Table of basal-plane lattice thermal conductivity at 300 K, elastic constant C12 and Poisson's ratio for crystals of space group I-42m

For 10 crystals of space group I-42m, the basal-plane lattice thermal conductivity at 300 K, elastic constant C12 and Poisson's ratio were calculated with PET-OMAD-S using UPET 0.3.1, and the results are given in the following table.

```
crystal     basal-plane lattice thermal conductivity at 300 K (W/(m K))  C12 (GPa)  Poisson's ratio
Al4SbAsP2                                                          33.4      54.16            0.277
In4SbAsP2                                                          14.5      44.04            0.294
Zn2AlCuS4                                                          14.3      66.33            0.316
TlCd2AgSe4                                                          3.6      43.17            0.357
InCd2AgSe4                                                          3.1      45.74            0.367
GaCd2AgSe4                                                          2.7      47.10            0.354
AlCd2AgSe4                                                          2.6      47.52            0.358
Mg2AlAgSe4                                                          2.5      45.91            0.359
MgAg2SnSe4                                                          0.7      44.96            0.371
CdAg2GeSe4                                                          0.7      48.44            0.377
```

No crystal in the table exceeded Zn2AlCuS4 in elastic constant C12 (66.33 GPa), and none fell below TlCd2AgSe4 (43.17 GPa). Within this table, the elastic constant C12 showed no consistent dependence on the Poisson's ratio. Each step down the group in the series AlCd2AgSe4 47.52 GPa, GaCd2AgSe4 47.10 GPa, InCd2AgSe4 45.74 GPa, TlCd2AgSe4 43.17 GPa brought a decrease in the elastic constant C12. Averaged over the 7 crystals that contain selenium, the elastic constant C12 was 46.12 GPa, and over the remaining ones 54.84 GPa.